The bulk modulus and static permittivity of 19 crystals that contain aluminium were calculated with PBE, using VASP, and are collected in the table.

<table>
<tr><th>crystal</th><th>structure</th><th>bulk modulus (GPa)</th><th>static relative permittivity</th></tr>
<tr><td>Al6SbAs4P</td><td>Cm</td><td>66</td><td>11.87</td></tr>
<tr><td>ZnAl6SiN8</td><td>Pm</td><td>192</td><td>9.13</td></tr>
<tr><td>GaAlN2</td><td>Pmn2_1</td><td>183</td><td>9.69</td></tr>
<tr><td>YAlO3</td><td>P6_3/mmc</td><td>171</td><td>16.32</td></tr>
<tr><td>AlGaO3</td><td>R32</td><td>214</td><td>13.62</td></tr>
<tr><td>RbAlO2</td><td>Pna2_1</td><td>62</td><td>9.19</td></tr>
<tr><td>Al2AsP</td><td>Pm</td><td>75</td><td>10.97</td></tr>
<tr><td>ScAlO3</td><td>R3m</td><td>193</td><td>15.71</td></tr>
<tr><td>AlGa2InO6</td><td>R3</td><td>185</td><td>15.02</td></tr>
<tr><td>Al5GaN6</td><td>R3</td><td>191</td><td>9.04</td></tr>
<tr><td>Ba2NbAlO6</td><td>Fm-3m</td><td>157</td><td>32.93</td></tr>
<tr><td>CdAl2O4</td><td>spinel</td><td>174</td><td>9.98</td></tr>
<tr><td>K2LiAlF6</td><td>Fm-3m</td><td>48</td><td>8.86</td></tr>
<tr><td>Sc2AlGaN4</td><td>Pm</td><td>150</td><td>12.63</td></tr>
<tr><td>Al2O3</td><td>C2/m</td><td>186</td><td>8.98</td></tr>
<tr><td>YAlO3</td><td>R32</td><td>171</td><td>18.93</td></tr>
<tr><td>Al2CuAgO4</td><td>P-6m2</td><td>155</td><td>10.24</td></tr>
<tr><td>LaAlO3</td><td>R-3c</td><td>180</td><td>29.43</td></tr>
<tr><td>YAl2GaO6</td><td>R3</td><td>176</td><td>15.92</td></tr>
</table>

Ba2NbAlO6 has the highest static permittivity in the table (32.93) and K2LiAlF6 the lowest (8.86). The bulk modulus and the static permittivity appear unrelated for these crystals. The bulk modulus hardly differs between Ba2NbAlO6 and Al2CuAgO4 (157 GPa, 155 GPa), while the static permittivity does: 32.93 against 10.24.